## Crystals of space group P-6m2: band gaps

For 6 crystals of space group P-6m2, band gaps were calculated with rSCAN, using VASP 6.6.1. The table gives the results. Before these calculations, all structures had been relaxed with PBEsol. No calculation went into the mean atomic mass. It is taken from the formula.

| crystal | band gap (eV) | mean atomic mass (u) |
|---|---|---|
| Sc2ZnSiO6 | 0.9 | 27.9 |
| Sc2ZnGeO6 | 0.3 | 32.4 |
| Mg2MoN2Cl | 0.0 | 34.7 |
| Sc2ZnSnO6 | 0.6 | 37.0 |
| Nb4BP2N | 0.0 | 57.3 |
| CrWN2 | 0.0 | 66.0 |

- No steady trend in band gap appears down the group: Sc2ZnSiO6 0.9 eV, Sc2ZnGeO6 0.3 eV, Sc2ZnSnO6 0.6 eV.
- Mean atomic mass and band gap tend to move in opposite directions. A higher mean atomic mass usually comes with a smaller band gap.
- Sc2ZnSnO6 and Sc2ZnGeO6 go against this. Sc2ZnSnO6 has the higher mean atomic mass (37.0 u against 32.4 u), yet its band gap is larger: 0.6 eV against 0.3 eV.
- Averaged over the 3 crystals that contain oxygen, the band gap comes to 0.6 eV. Over the others it comes to 0.0 eV.

Some of these crystals exist only on paper. Calculations like these cannot tell which of them can be made.